## Calculated distance to the site's neighbours and change in volume per atom of point defects in crystals that contain aluminium

Calculations with r2SCAN+D3(BJ) in the unnamed code were carried out for 13 point defects in crystals that contain aluminium. The resulting distance to the site's neighbours and change in volume per atom are summarized in the table.

| crystal | crystal structure | defect | mean distance to neighbours (Å) | change in volume (%) |
|---|---|---|---|---|
| ScAl2 | cubic Laves | 25% Hf | 3.125 | -1.421 |
| ScAl3 | Cu3Au type | 12.5% Ti | 2.829 | -1.297 |
| LaAlO3 | R-3c | Ti-doped, cell of 40 atoms | 2.590 | -0.670 |
| Al4Cu15 | P4/mmm | 12.5% Zn | 2.553 | -0.165 |
| AlGa5In2Se8 | P3m1 | Hg-doped, cell of 64 atoms | 2.622 | -0.144 |
| AlP | zinc blende | Mo-doped, cell of 54 atoms | 2.399 | 0.175 |
| AlGaPN | R3m | Si-doped, cell of 28 atoms | 2.313 | 0.275 |
| Al6SbAs5 | P3m1 | Ti-doped, cell of 48 atoms | 2.509 | 0.446 |
| ScAlIn2O6 | P-6m2 | N-doped, cell of 30 atoms | 1.971 | 0.563 |
| NaAlO2 | R-3m | Ga-doped, cell of 64 atoms | 1.985 | 0.587 |
| Al7GaP8 | Pm | As-doped, cell of 32 atoms | 2.427 | 0.660 |
| AlGaO3 | R-3 | 12.5% Zn | 2.026 | 1.230 |
| MgAl2O4 | Cmcm | S-doped, cell of 70 atoms | 2.190 | 2.503 |

In most cases, the change in volume per atom is smaller where the distance to the site's neighbours is larger. The tendency does not hold for S-doped MgAl2O4 and N-doped ScAlIn2O6. With a distance to the site's neighbours of 2.190 Å, S-doped MgAl2O4 exceeds N-doped ScAlIn2O6 (1.971 Å), but its change in volume per atom, 2.503 %, is larger than that of N-doped ScAlIn2O6, 0.563 %.

The distance to the site's neighbours is largest for ScAl2 with 25% Hf (3.125 Å) and smallest for N-doped ScAlIn2O6 (1.971 Å). For the remaining crystals the mean distance to the site's neighbours is 2.597 Å, whereas for the 5 crystals that contain oxygen it is 2.152 Å.